## Data on films with (010) faces: electron affinity and minimum direct gap

Calculations with PBEsol in VASP gave the electron affinity and minimum direct gap listed here for 6 films with (010) faces.

| crystal | crystal structure | film | electron affinity (eV) | minimum direct gap (eV) |
|---|---|---|---|---|
| BaH2(010) | Pnma | 10.3 Å | 1.1 | 2.69 |
| LaSbO4(010) | Pbcn | 19.4 Å | 2.6 | 2.73 |
| Mg3Cd2O5(010) | Immm | 8.9 Å | 3.5 | 1.68 |
| SnPb2TeSe2(010) | Imm2 | 9.3 Å | 3.9 | 0.52 |
| MgCd3S4(010) | P2_1/m | 7.6 Å | 4.7 | 0.52 |
| GaInN2(010) | Cm | 8.4 Å | 4.7 | 0.78 |

The minimum direct gap hardly differs between BaH2(010) (2.69 eV) and LaSbO4(010) (2.73 eV), while the electron affinity does: 1.1 eV against 2.6 eV. Crystals with a larger minimum direct gap mostly have a smaller electron affinity. Compare GaInN2(010) and SnPb2TeSe2(010): the minimum direct gap is 0.78 eV for GaInN2(010) and 0.52 eV for SnPb2TeSe2(010), while the electron affinity is 4.7 eV and 3.9 eV. So the crystal with the larger minimum direct gap here has the larger electron affinity.